Below are 12 point defects in crystals that contain lanthanum with their distance to the site's neighbours and density of states near the Fermi level, as calculated in the unnamed code with PBEsol.

\begin{tabular}{lrrrr}
\hline
crystal & crystal structure & defect & mean distance to neighbours (Å) & DOS within 0.4 eV of the Fermi level (states/eV per atom) \\
\hline
La2Mg17 & R-3m & Ba-doped, cell of 38 atoms & 3.819 & 0.477 \\
LaAu & Cmcm & Ag-doped, −0.5\% biaxial strain in the (001) plane, cell of 24 atoms & 3.151 & 0.845 \\
La2Sb & I4/mmm & As-doped, cell of 30 atoms & 3.238 & 1.155 \\
LaSi & Pnma & Al-doped, cell of 32 atoms & 2.554 & 0.828 \\
LaMgGa & P-62m & Sn-doped, cell of 27 atoms & 3.263 & 0.612 \\
Ba4LaRu3O12 & C2/m & Mn-doped, cell of 40 atoms & 1.927 & 0.378 \\
LaTiO3 & Pnma & 4.17\% F & 2.128 & 0.486 \\
LaPd2Sb2 & P4/nmm & 25\% Pb & 2.733 & 0.453 \\
La8Pt5Ir & I-4 & 6.25\% Hf & 2.743 & 0.829 \\
LaGa2PtIr & Cmme & Au-doped, cell of 30 atoms & 2.585 & 0.519 \\
La2Al3In & Pmm2 & 16.7\% Zn & 2.680 & 0.621 \\
LaYCu2Sb4 & P4mm & Zr-doped, cell of 32 atoms & 3.202 & 0.269 \\
\hline
\end{tabular}

In terms of density of states near the Fermi level, Zr-doped LaYCu2Sb4 sits at the low end with 0.269 states/eV per atom and As-doped La2Sb at the high end with 1.155 states/eV per atom. Sorting by distance to the site's neighbours does not bring the density of states near the Fermi level into any recognisable order.